## Crystals of space group Amm2: density, mean nearest-neighbour distance and band gap

Here are 9 crystals of space group Amm2 together with their density, mean nearest-neighbour distance and band gap. These values are calculated, not measured: the method is rSCAN, and the program is VASP 6.6.1. The mean atomic mass is not a result of the calculations. It follows directly from the chemical formula.

| crystal | density (g/cm³) | mean nearest-neighbour distance (Å) | mean atomic mass (u) | band gap (eV) |
|---|---|---|---|---|
| Cu4Au3PdSn4 | 11.1 | 2.671 | 118.86 | 0.00 |
| Cd2TeSe | 6.5 | 2.746 | 107.85 | 0.00 |
| Nb4Cr4CN3 | 7.7 | 2.076 | 52.80 | 0.00 |
| In4As3P | 5.3 | 2.602 | 89.38 | 0.24 |
| AlIn3O4 | 5.4 | 2.007 | 54.43 | 1.75 |
| Al3InO4 | 3.9 | 1.929 | 32.47 | 2.43 |
| Hf2SnPb3O9 | 9.8 | 2.100 | 82.75 | 3.24 |
| BaHf2PbO6 | 9.3 | 2.165 | 79.75 | 4.22 |
| BaSrHf2O6 | 8.0 | 2.226 | 67.79 | 4.25 |

As a rule, mean nearest-neighbour distance and mean atomic mass move together in this table. A larger mean nearest-neighbour distance tends to come with a higher mean atomic mass, though not in every case. An exception appears with BaSrHf2O6 and Hf2SnPb3O9. Although BaSrHf2O6 has the larger mean nearest-neighbour distance (2.226 Å against 2.100 Å), its mean atomic mass of 67.79 u is lower than the 82.75 u of Hf2SnPb3O9. Of all the crystals listed, Cd2TeSe has the largest mean nearest-neighbour distance, 2.746 Å, while Al3InO4 has the smallest, 1.929 Å.